I ran PBE+SOC calculations in the unnamed code for 10 crystals of three elements. The table gives their density, formation energy and band gap. The mean atomic mass is not a result of the calculations. It follows from the formula.

```
crystal  structure  density (g/cm³)  formation energy (eV/atom)  band gap (eV)  mean atomic mass (u)
HfTi2N3     P2_1/m              8.4                      -1.674          0.000                  52.7
TaMo2N3      P-6m2             11.1                      -0.555          0.000                  69.1
TaMo2N3   P6_3/mmc             11.1                      -0.555          0.000                  69.1
TaMo2N3      P-3m1             11.1                      -0.554          0.000                  69.1
NaCuTe      P4/nmm              5.1                      -0.462          0.425                  71.4
HfSiC2      P6_3mc              7.2                      -0.080          1.003                  57.6
ZrSiC2      P6_3mc              4.4                      -0.035          0.684                  35.8
Y6ZnAg       P-6m2              5.3                      -0.035          0.000                  88.3
Y6MgAg       P-6m2              4.8                       0.002          0.000                  83.2
TaSiC2      P6_3mc              7.8                       0.063          0.000                  58.3
```

Averaged over the 3 crystals that contain molybdenum, the density is 11.1 g/cm³. For the rest it is 6.1 g/cm³. Crystals with a higher density mostly have a lower formation energy. It is a tendency, not a strict rule.

TaSiC2 is one case that doesn't fit. Its density of 7.8 g/cm³ is higher than the 5.1 g/cm³ of NaCuTe. Its formation energy of 0.063 eV/atom is higher than the -0.462 eV/atom of NaCuTe. TaMo2N3 (P-3m1) and HfTi2N3 also go against the tendency. With 11.1 g/cm³ against 8.4 g/cm³, TaMo2N3 (P-3m1) has the higher density. Its formation energy of -0.554 eV/atom is still higher than the -1.674 eV/atom of HfTi2N3.